Here are 8 crystals of space group P2_13 with their density and lattice parameter a. The values were calculated with PET-OMat-S+D3(BJ), using UPET. Unlike the other columns, the mean atomic mass is simply worked out from the formula and is not a computed result.

| crystal | density (g/cm³) | a (Å) | mean atomic mass (u) |
|---|---|---|---|
| ZrSO | 5.0 | 5.70 | 46.4 |
| SnSO | 5.8 | 5.75 | 55.6 |
| CoAsS | 6.6 | 5.51 | 55.3 |
| CoSbS | 7.4 | 5.77 | 70.9 |
| HfSO | 8.3 | 5.65 | 75.5 |
| RuSi | 8.4 | 4.68 | 64.6 |
| CoGe | 9.1 | 4.58 | 65.8 |
| OsSi | 13.6 | 4.74 | 109.2 |

As a rough guide, the crystals whose density is higher are mostly the ones whose lattice parameter a is smaller. An example that does not fit is CoSbS, whose density of 7.4 g/cm³ is higher than the 5.0 g/cm³ of ZrSO, while its lattice parameter a, at 5.77 Å, is larger than the 5.70 Å of ZrSO. The 5 crystals that contain sulfur have a mean lattice parameter a of 5.68 Å, the others one of 4.67 Å.